## Density of states near the Fermi level and net spin moment per atom across crystals of space group Immm

For 8 crystals of space group Immm, LDA calculations in SIESTA yield the density of states near the Fermi level and net spin moment per atom shown in the table. Before these runs, PBE relaxes each crystal structure.

| crystal | DOS within 0.2 eV of the Fermi level (states/eV per atom) | net moment per atom (μB) |
|---|---|---|
| Ti2CrN3 | 0.38 | 0.3 |
| V2CrN3 | 0.79 | 0.2 |
| Nb2CrN3 | 0.58 | 0.4 |
| Co3Ir2 | 1.35 | 0.9 |
| Fe2CoPt | 1.05 | 1.9 |
| Fe2Ni3 | 0.89 | 1.4 |
| Fe2MoB4 | 0.57 | 0.2 |
| Ta2CrN3 | 0.58 | 0.4 |

The density of states near the Fermi level ranges from 0.38 states/eV per atom for Ti2CrN3 up to 1.35 states/eV per atom for Co3Ir2. In general, where the net spin moment per atom is larger, the density of states near the Fermi level is higher too. Ti2CrN3 and V2CrN3 go the other way. Ti2CrN3 has the larger net spin moment per atom, 0.3 μB against 0.2 μB, and still its density of states near the Fermi level is lower, 0.38 states/eV per atom against 0.79 states/eV per atom.